## Transverse speed of sound and Young's modulus for a set of crystals that contain cobalt

For 17 crystals that contain cobalt, the table gives the transverse speed of sound and Young's modulus. The calculations used MACE-MPA-0 as implemented in MACE 0.3.16.

```
crystal                transverse speed of sound (km/s)  Young's modulus (GPa)
Nb2AlCo (F-43m)                                    1.27                     35
ZnCoTe2 (P-4m2)                                    1.86                     52
Al5CoNi (Cm)                                       2.67                     85
BaCo2AsPO8 (R3)                                    2.83                     95
CoCuPtMo9 (P4mm)                                   2.06                    131
Co2Cu3Ag (Pm)                                      2.33                    132
Co8BC3 (C2/m)                                      2.73                    158
CoPtSi (half-Heusler)                              2.41                    174
BeCoNiGe (F-43m)                                   2.88                    177
CoNi3Cu4 (R3m)                                     2.83                    188
Co5AgPd (P2_1/m)                                   2.82                    196
Co2Pt2Si3Ge (Pm)                                   2.83                    211
CoNi2Cu (R3m)                                      3.09                    222
Fe2Co3Ni6Ru (Cm)                                   3.12                    228
MnCoSiGe (P2_1)                                    3.61                    241
Fe3Co (Fm-3m)                                      3.67                    275
CoW4P (P4/mcc)                                     2.53                    284
```

There is a tendency for the Young's modulus to increase with the transverse speed of sound. Compare BeCoNiGe and CoW4P. The transverse speed of sound is 2.88 km/s for BeCoNiGe and 2.53 km/s for CoW4P. The Young's modulus of BeCoNiGe, 177 GPa, is nevertheless lower than that of CoW4P, 284 GPa. The highest Young's modulus in the table is that of CoW4P, 284 GPa. The lowest is that of Nb2AlCo, 35 GPa.